This table gives formation energy, mean nearest-neighbour distance, net spin moment per atom and density for 16 crystals of three elements. Calculations done in SIESTA 5.4.2 at the WC level.

| crystal | structure | formation energy (eV/atom) | mean nearest-neighbour distance (Å) | net moment per atom (μB) | density (g/cm³) |
|---|---|---|---|---|---|
| InNi4Bi | F-43m | 0.18 | 2.614 | 0.00 | 10.78 |
| Al2CoAg | P4/mmm | -0.34 | 2.554 | 0.13 | 6.63 |
| Al2FeCo3 | P-3m1 | -0.44 | 2.428 | 0.83 | 7.03 |
| FeHS2 | Pnnm | -0.45 | 1.756 | 0.22 | 4.32 |
| NbMnSi | P-62m | -0.61 | 2.445 | 0.25 | 7.20 |
| NiAgO2 | R-3m | -0.67 | 1.977 | 0.21 | 7.36 |
| Cd2Re2O7 | Fd-3m | -1.48 | 2.009 | 0.07 | 8.76 |
| CuCrO2 | R-3m | -1.51 | 1.877 | 0.75 | 5.70 |
| Mn3Hg2O8 | C2/m | -1.57 | 1.934 | 0.69 | 7.75 |
| VTeF2 | P4/mmm | -1.89 | 2.092 | 0.32 | 4.66 |
| CaMn4O8 | R-3m | -2.15 | 1.948 | 0.77 | 4.26 |
| TiVO4 | P2_1 | -2.84 | 1.886 | 0.16 | 4.09 |
| LaMnO3 | cubic perovskite | -2.89 | 2.085 | 0.72 | 7.03 |
| HfVO4 | Pc | -3.07 | 1.899 | 0.17 | 7.79 |
| Ti3VO8 | C2/m | -3.11 | 1.925 | 0.08 | 4.38 |
| La3TiO6 | P-62m | -3.17 | 2.129 | 0.07 | 4.62 |

Density shows no clear dependence on net spin moment per atom in these rows. Al2FeCo3 has the largest net spin moment per atom in the table, 0.83 μB. InNi4Bi has the smallest, 0.00 μB.